For this exercise I calculated the maximum atomic spin moments of 15 crystals of three elements with SCAN, running GPAW, and collected the results in the table below. I took crystal structures that had already been relaxed with PBEsol. I did not calculate the mean atomic mass. It comes directly from the chemical formula.

\begin{tabular}{lrr}
\hline
crystal & max. spin moment of an atom (μB) & mean atomic mass (u) \\
\hline
BaMnO3 (P6\_3mc) & 2.68 & 48.05 \\
BaMn2As2 (I4/mmm) & 3.67 & 79.41 \\
Fe2CS (Pmc2\_1) & 0.53 & 38.94 \\
VPtSi (half-Heusler) & 1.03 & 91.37 \\
LiCuO2 (R-3m) & 1.00 & 25.62 \\
SrMnO3 (I4/mcm) & 2.58 & 38.11 \\
CeCu2Ge2 (I4/mmm) & 0.58 & 82.49 \\
CeAuSb2 (P4/nmm) & 0.53 & 145.15 \\
Cr2CuSe4 (spinel) & 2.73 & 69.06 \\
NbVO4 (Cmmm) & 1.60 & 34.64 \\
MnGeO3 (R-3) & 4.40 & 35.11 \\
CeAg2P2 (P4/nmm) & 0.85 & 83.56 \\
Al2CoNi (P4/mmm) & 0.99 & 42.90 \\
CsMnCl3 (R-3m) & 4.42 & 58.84 \\
Al3CoCu2 (P4/mmm) & 0.85 & 44.50 \\
\hline
\end{tabular}

I find no clear connection between maximum atomic spin moment and mean atomic mass among these crystals. A mean maximum atomic spin moment of 3.55 μB holds for the 5 crystals that contain manganese, and one of 1.07 μB for all others.